**Calculated elastic constant C44 and minimum optical phonon frequency for crystals that contain indium**

Calculations with PET-OMAD-S in UPET were carried out for 17 crystals that contain indium, and the resulting elastic constant C44 and minimum optical phonon frequency are collected in the table.

```
crystal     structure  C44 (GPa)  min. optical phonon at Γ (cm⁻¹)
InAg3Au           R3m       39.0                               43
Al2In2Sb3P        R3m       19.6                               29
In2S3            R-3c       19.9                               60
Al3InP4         P-4m2       48.4                               69
GaIn3As3P         R3m       24.0                               36
GaIn2Sb3         P3m1       19.7                               34
InCuAu2Sb        P3m1       10.1                               43
GaInAsP           R3m       27.5                               52
Sc6InB2Sb      P4/mmm       57.9                               85
Cs2InAuBr6     P4/mmm        8.9                               21
Ti4AlInN2       P-6m2       97.8                               76
In4Se3           R-3m       24.0                               35
Ga2InAsP2       I-4m2       45.1                               65
In3SbS3           R3c       16.7                               44
InNi           P6/mmm       39.9                               40
InBP2            P3m1       44.5                               95
YSc4In2N7         R3m       96.4                               68
```

- The lowest minimum optical phonon frequency is obtained for Cs2InAuBr6 (21 cm⁻¹) and the highest minimum optical phonon frequency for InBP2 (95 cm⁻¹).
- A higher minimum optical phonon frequency mostly goes together with a higher elastic constant C44 in this table.
- Exceptions exist, such as In2S3 compared with InNi. The minimum optical phonon frequency of In2S3 (60 cm⁻¹) is higher than that of InNi (40 cm⁻¹), but its elastic constant C44 (19.9 GPa) is lower than 39.9 GPa.
- The elastic constant C44 of Al3InP4 (48.4 GPa) and that of YSc4In2N7 (96.4 GPa) differ clearly, even though their minimum optical phonon frequency is almost the same (69 cm⁻¹ and 68 cm⁻¹).
- Averaged over the 3 crystals that contain gold, the minimum optical phonon frequency comes to 36 cm⁻¹, while the other crystals give a mean of 56 cm⁻¹.